Here are the distance to the site's neighbours and change in volume per atom of 12 point defects in crystals that contain cadmium. None of these values is taken from experiment: each comes from my own SevenNet-l3i5 calculation in SevenNet.

\begin{tabular}{lrrrr}
\hline
crystal & crystal structure & defect & mean distance to neighbours (Å) & change in volume (\%) \\
\hline
CdGeP2 & I-42d & In-doped, cell of 32 atoms & 2.61 & 0.3 \\
Zn2CdO3 & Cmc2\_1 & Ga-doped, cell of 24 atoms & 1.91 & 0.1 \\
Mg2Zn3CdO6 & Cm & 16.7\% Ga & 1.90 & 0.0 \\
CdPb4Se5 & I4/mmm & 25\% Al & 2.84 & -5.4 \\
MgZn3Cd4O8 & Pm & 25\% Ga & 1.94 & -3.6 \\
ZnCd3O4 & P-43m & Li-doped, cell of 32 atoms & 2.07 & -0.3 \\
CdS & rock salt & Mn-doped, cell of 32 atoms & 2.66 & -0.9 \\
Cd4TeS3 & Amm2 & 16.7\% I & 2.97 & 4.9 \\
HgCdSe2 & P-4m2 & 12.5\% Al, +0.5\% biaxial strain in the (001) plane & 2.46 & -1.2 \\
ZnCd3SeS3 & Pm & Li-doped, cell of 32 atoms & 2.50 & 0.4 \\
Cd8SeS7 & Cmmm & 7.14\% P & 2.73 & 0.5 \\
Mg3CdO4 & P4/mmm & Cl-doped, −1\% biaxial strain in the (001) plane, cell of 32 atoms & 2.49 & 9.3 \\
\hline
\end{tabular}

Knowing the change in volume per atom of a crystal in this table tells me little about its distance to the site's neighbours. I find the largest distance to the site's neighbours for Cd4TeS3 with 16.7% I (2.97 Å) and the smallest for Mg2Zn3CdO6 with 16.7% Ga (1.90 Å).